Minimum optical phonon frequency and volume per atom of crystals of four elements

We calculated minimum optical phonon frequency and volume per atom for 10 crystals of four elements. The method was MACE-MPA-0, and the program was MACE 0.3.16.

```
crystal,min. optical phonon at Γ (cm⁻¹),volume per atom (Å³)
Y3Al2GaO9 (P-3m1),-228.34,10.6
Sr7CaZr8O24 (Pm-3m),-186.32,14.7
LaSc2InO6 (R32),-121.28,13.2
TaCrMoC3 (P3m1),-39.31,10.0
BaSr2Ta3O9 (Cmmm),60.92,13.6
Ti2SnPbSe6 (P4/mmm),-114.34,24.4
MgV4Mn3O12 (Im-3),-242.86,10.5
BaAl2SnO6 (R32),-209.96,11.6
CaMgZnN2 (P2/c),93.51,12.9
Sr2ZrNbO6 (Pmm2),-49.99,14.2
```

Knowing the minimum optical phonon frequency of a crystal here says little about its volume per atom. The highest minimum optical phonon frequency belongs to CaMgZnN2. The lowest belongs to MgV4Mn3O12. Some entries in the phonon table are negative. These are imaginary frequencies, listed with a minus sign. They show that the structure is unstable as given. Some of these crystals exist only on paper. Calculations like these cannot show which of them can be made.